We calculated the distance to the site's neighbours and substitution energy of 7 oxygen-doped crystals with PBE, using the unnamed plane-wave code, and collected the results in the table.

| crystal | crystal structure | defect | mean distance to neighbours (Å) | substitution energy (eV) |
|---|---|---|---|---|
| Cs3AlF6 | Fm-3m | O-doped, cell of 40 atoms | 1.88 | 4.189 |
| ZnSiN2 | P3m1 | O-doped, cell of 36 atoms | 2.04 | 0.052 |
| Si2GeN4 | Imma | O-doped, cell of 28 atoms | 2.04 | −0.850 |
| NbMo3C2N2 | P3m1 | O-doped, +1.2% biaxial strain in the (0001) plane, cell of 32 atoms | 2.27 | −0.911 |
| CrN | I4/mmm | O-doped, cell of 32 atoms | 2.14 | −1.934 |
| Y2ScAlN4 | R-3m | O-doped, cell of 32 atoms | 2.36 | −3.121 |
| Hf3Pb3N8 | Imm2 | O-doped, cell of 28 atoms | 2.37 | −3.455 |

In most cases a crystal with a larger distance to the site's neighbours than another has a lower substitution energy. One pair that goes against it is O-doped NbMo3C2N2 (distance to the site's neighbours 2.27 Å, substitution energy −0.911 eV) and O-doped CrN (distance to the site's neighbours 2.14 Å, substitution energy −1.934 eV). O-doped NbMo3C2N2 has the larger distance to the site's neighbours, yet its substitution energy is higher.

The defects are neutral, and their energies are for atoms exchanged with the pure elements.